## Calculated work function and density of states near the Fermi level for films that contain carbon

This entry collects work function and density of states near the Fermi level of 9 films that contain carbon, each obtained with PBE in CP2K. The crystal structures were relaxed beforehand with LDA.

```
crystal,crystal structure,film,work function (eV),DOS within 0.2 eV of the Fermi level (states/eV per atom)
Nb2CN(10-10),R-3m,3.6 Å,3.5,0.488
Ta5VC6(100),C2/m,13.2 Å,3.7,0.300
HfMoCN(11-20),P3m1,4.4 Å,3.7,0.729
NbC(001),rock salt,17.7 Å,3.8,0.369
V2CO(11-20),R-3m,8.7 Å,3.9,0.632
TiTaNbC3(11-20),P3m1,4.6 Å,3.9,0.578
TaNbC2(11-20),R-3m,7.8 Å,4.0,0.465
WMo2C3(11-20),P-6m2,4.3 Å,4.2,0.671
Ta2NbC3(10-10),P-3m1,10.8 Å,4.3,0.396
```

The work functions span 3.5 eV (Nb2CN(10-10)) to 4.3 eV (Ta2NbC3(10-10)). The table gives no sign of a systematic relation between density of states near the Fermi level and work function.